### Density, mean nearest-neighbour distance and formation energy of crystals that contain platinum

Below are calculated density, mean nearest-neighbour distance and formation energy for 17 crystals that contain platinum. Method: SevenNet-0, program: SevenNet. Mean atomic mass comes from the formula alone, not from the calculations.

| crystal | structure | density (g/cm³) | mean atomic mass (u) | mean nearest-neighbour distance (Å) | formation energy (eV/atom) |
|---|---|---|---|---|---|
| TiAu3Pt5 | Imm2 | 18.31 | 179.35 | 2.765 | -0.31 |
| Lu4CdPt | F-43m | 11.13 | 167.90 | 2.950 | -0.64 |
| YbPd3Pt2 | Cmmm | 13.38 | 147.08 | 2.739 | -0.52 |
| NiPt | WC type | 15.62 | 126.89 | 2.622 | -0.03 |
| Nb3Pt2Mo3 | R32 | 11.89 | 119.59 | 2.624 | -0.38 |
| NiPtRu2 | P3m1 | 14.04 | 113.98 | 2.592 | 0.07 |
| Pd3PtGe4 | Pm | 10.00 | 100.61 | 2.527 | -0.47 |
| NiCu2Pt | Cm | 12.47 | 95.22 | 2.545 | -0.09 |
| CoPt3Si4 | P2_1/m | 10.79 | 94.56 | 2.381 | -0.66 |
| PdPtRu2Si2 | P-6m2 | 11.15 | 93.30 | 2.478 | -0.42 |
| Fe2NiPt | R-3m | 11.67 | 91.37 | 2.550 | 0.04 |
| Cu5Pt | C2/m | 11.23 | 85.47 | 2.537 | -0.06 |
| Pt3Si7 | Im-3m | 8.21 | 78.18 | 2.472 | -0.23 |
| NiPtSi2 | Pmn2_1 | 9.33 | 77.49 | 2.384 | -0.60 |
| Ti6PdPt | P4/mmm | 7.51 | 73.59 | 2.819 | -0.47 |
| Al3NiPtRh | P4mm | 8.96 | 72.94 | 2.575 | -0.92 |
| Al8CuPtIr2 | C222 | 7.51 | 71.58 | 2.583 | -0.67 |

Crystals with a higher mean atomic mass mostly have a higher density as well, though not in every case. Compare Lu4CdPt and NiCu2Pt: Lu4CdPt has a mean atomic mass of 167.90 u and NiCu2Pt one of 95.22 u, so Lu4CdPt has the higher mean atomic mass. Its density is lower, though: 11.13 g/cm³ for Lu4CdPt, 12.47 g/cm³ for NiCu2Pt. The atoms of Lu4CdPt take up more room than those of NiCu2Pt (25.05 Å³ against 12.68 Å³ per atom). That alone makes Lu4CdPt the less dense crystal, even though its atoms are heavier, because density is mean atomic mass over volume per atom. Whether all of these crystals can be made is not something these calculations show. A few exist only on paper.